The table below lists the distance to the site's neighbours and change in volume per atom of 10 point defects in crystals that contain platinum. All values were calculated with PET-OMat-S in UPET.

| crystal | crystal structure | defect | mean distance to neighbours (Å) | change in volume (%) |
|---|---|---|---|---|
| Au3Pt | Cu3Au type | Ni-doped, cell of 32 atoms | 2.8591 | -0.7 |
| MnPt7 | Fm-3m | Mg-doped, cell of 32 atoms | 2.8137 | 0.1 |
| LiZn3CdPt3 | P-4m2 | Na-doped, cell of 32 atoms | 2.8112 | 1.3 |
| CdPt3 | Cu3Au type | Ga-doped, cell of 32 atoms | 2.7994 | -0.9 |
| Pt3Ge2 | Cmcm | 12.5% Bi | 2.7796 | 3.6 |
| BaPtSb | P-6m2 | Bi-doped, cell of 24 atoms | 2.7723 | 0.9 |
| Fe2PtRu | P4/mmm | Au-doped, cell of 32 atoms | 2.7239 | 1.2 |
| Fe3Ni4Pd3Pt2 | P2/m | 25% Cu | 2.6626 | 0.9 |
| CoPt | P4/mmm | 12.5% Ir | 2.6441 | -0.5 |
| PtN2 | Pa-3 | Ir-doped, cell of 24 atoms | 2.0778 | -0.1 |

Among these crystals, Ir-doped PtN2 had the smallest distance to the site's neighbours (2.0778 Å) and Ni-doped Au3Pt the largest (2.8591 Å). Ordering the crystals by distance to the site's neighbours did not bring their change in volume per atom into any evident pattern. Although the distance to the site's neighbours of Ga-doped CdPt3, 2.7994 Å, was close to that of Pt3Ge2 with 12.5% Bi, 2.7796 Å, their change in volume per atom differed markedly, at -0.9 % and 3.6 %.